### Calculated density of states near the Fermi level, change in volume per atom and distance to the site's neighbours of point defects in crystals that contain tungsten

The table lists the density of states near the Fermi level, change in volume per atom and distance to the site's neighbours of 8 point defects in crystals that contain tungsten, calculated with r2SCAN in the unnamed plane-wave code.

| crystal | crystal structure | defect | DOS within 0.4 eV of the Fermi level (states/eV per atom) | change in volume (%) | mean distance to neighbours (Å) |
|---|---|---|---|---|---|
| WB4 | Immm | Ta-doped, +1.5% biaxial strain in the (001) plane, cell of 30 atoms | 0.1 | 0.4 | 2.3106 |
| TaWO4 | Cmmm | 3.12% Br | 0.4 | 2.7 | 2.3686 |
| WB | I4_1/amd | 25% Ta | 0.3 | 2.0 | 2.3791 |
| W2MoN3 | P3m1 | Sb-doped, cell of 48 atoms | 0.5 | 1.8 | 2.4240 |
| WP2 | C2/m | Se-doped, cell of 36 atoms | 0.3 | 0.9 | 2.7018 |
| W | bcc | Pd-doped, cell of 32 atoms | 0.5 | −0.1 | 2.7716 |
| Nb3W | Pmmm | Re-doped, −0.8% biaxial strain in the (100) plane, cell of 32 atoms | 0.9 | −0.6 | 2.7768 |
| Pt2WMo | Pmm2 | Mn-doped, cell of 32 atoms | 0.6 | −0.2 | 2.7858 |

A larger distance to the site's neighbours is mostly accompanied by a higher density of states near the Fermi level. For Se-doped WP2 and TaWO4 with 3.12% Br the trend does not hold: Se-doped WP2 has the larger distance to the site's neighbours (2.7018 Å, 2.3686 Å for TaWO4 with 3.12% Br), and its density of states near the Fermi level of 0.3 states/eV per atom is lower than the 0.4 states/eV per atom of TaWO4 with 3.12% Br.

The density of states near the Fermi level ranges from 0.1 states/eV per atom for Ta-doped WB4 to 0.9 states/eV per atom for Re-doped Nb3W. For Pd-doped W and Re-doped Nb3W, distance to the site's neighbours agrees closely (2.7716 Å against 2.7768 Å), but density of states near the Fermi level does not (0.5 states/eV per atom against 0.9 states/eV per atom).